Films that contain mercury compared by ionisation energy, electron affinity and band gap

Below are 6 films that contain mercury with their ionisation energy, electron affinity and band gap, each calculated with r2SCAN using GPAW 26.7.0. Crystal structures come from a prior relaxation with PBEsol.

```
crystal           crystal structure                    film  ionisation energy (eV)  electron affinity (eV)  band gap (eV)
CdHgTeSe(11-20)                 R3m                   4.5 Å                    5.54                     3.7          1.802
Cd4HgTe5(100)                  Imm2                   6.9 Å                    5.38                     3.6          1.728
Cd5HgTe3Se3(010)                 Cm                   6.7 Å                    5.53                     3.9          1.613
KHgSe(001)                        –   7 Å, K at the surface                    3.38                     2.1          1.235
HgS(110)                zinc blende                  10.4 Å                    5.73                     4.9          0.828
TlHgSe(001)                       –  7 Å, Tl at the surface                    4.36                     3.7          0.689
```

HgS(110) has the highest ionisation energy in the table (5.73 eV), and KHgSe(001) has the lowest (3.38 eV). The electron affinity tends to be larger where the ionisation energy is higher. One exception: CdHgTeSe(11-20) has a higher ionisation energy than Cd5HgTe3Se3(010) (5.54 eV against 5.53 eV), while its electron affinity is smaller (3.7 eV against 3.9 eV). Mean ionisation energy: 5.48 eV for the 3 crystals that contain tellurium, 4.49 eV for the rest.